**Films that contain boron: work function and surface energy**

For 11 films that contain boron, the work function and surface energy listed here come from calculations with PBEsol, carried out in VASP.

```json
[
  {"crystal": "CrB(001)", "crystal structure": "Cmcm", "film": "21.7 Å", "work function (eV)": 4.83, "surface energy (J/m²)": 4.321},
  {"crystal": "NbB(001)", "crystal structure": "Cmcm", "film": "7.9 Å", "work function (eV)": 3.52, "surface energy (J/m²)": 3.567},
  {"crystal": "CoB(010)", "crystal structure": "Pnma", "film": "4.6 Å", "work function (eV)": 5.45, "surface energy (J/m²)": 3.480},
  {"crystal": "WB(110)", "crystal structure": "I4_1/amd", "film": "4.4 Å", "work function (eV)": 4.77, "surface energy (J/m²)": 2.785},
  {"crystal": "FeNiB2(110)", "crystal structure": "Amm2", "film": "4.1 Å", "work function (eV)": 5.40, "surface energy (J/m²)": 2.315},
  {"crystal": "Be2B(111)", "crystal structure": "antifluorite", "film": "13.2 Å", "work function (eV)": 4.48, "surface energy (J/m²)": 2.110},
  {"crystal": "B2AsN(010)", "crystal structure": "C2/m", "film": "4.0 Å", "work function (eV)": 4.75, "surface energy (J/m²)": 1.450},
  {"crystal": "B2PN(11-20)", "crystal structure": "R3m", "film": "4.4 Å", "work function (eV)": 5.50, "surface energy (J/m²)": 1.118},
  {"crystal": "AlBSbN(11-20)", "crystal structure": "R3m", "film": "10.2 Å", "work function (eV)": 4.15, "surface energy (J/m²)": 0.482},
  {"crystal": "In2BAsP2(100)", "crystal structure": "I-4m2", "film": "7.6 Å", "work function (eV)": 4.58, "surface energy (J/m²)": 0.456},
  {"crystal": "InBAsP(11-20)", "crystal structure": "P3m1", "film": "5.6 Å", "work function (eV)": 4.96, "surface energy (J/m²)": 0.442}
]
```

Comparing the surface energy with the work function reveals no obvious pattern among these crystals. The 3 crystals in the table that contain phosphorus have a mean surface energy of 0.672 J/m², compared with 2.564 J/m² for the rest. InBAsP(11-20) has the lowest surface energy in the table (0.442 J/m²), and CrB(001) the highest (4.321 J/m²).